### How films with (010) faces compare in work function and net spin moment per atom

GPAW calculations at the PBEsol level supplied the work function and net spin moment per atom of the 6 films with (010) faces collected here. These calculations start from structures that had already been relaxed with PBE.

```
crystal,crystal structure,film,work function (eV),net moment per atom (μB)
FeCo(010),–,"10 Å, Fe at the surface",5.02,2.24
Co2Rh(010),Immm,5.4 Å,4.77,1.56
Fe3Co(010),Cmmm,4.0 Å,3.88,2.53
TaVSe4(010),Cmmm,8.9 Å,5.08,0.30
Fe3Co5W2(010),–,"10 Å, W at the surface",4.92,1.32
MgCu2O3(010),Pmmn,9.5 Å,5.53,0.11
```

MgCu2O3(010) has the smallest net spin moment per atom in the set, 0.11 μB, while that of Fe3Co(010) is the largest, at 2.53 μB. As a rule, though not without exceptions, the work function is smaller where the net spin moment per atom is larger. One pair that goes against it is FeCo(010) and Co2Rh(010). Although FeCo(010) has the larger net spin moment per atom, 2.24 μB compared with 1.56 μB, its work function of 5.02 eV is larger than the 4.77 eV of Co2Rh(010). Averaged over the 3 crystals that contain iron, the net spin moment per atom comes to 2.03 μB. For the others it is 0.66 μB.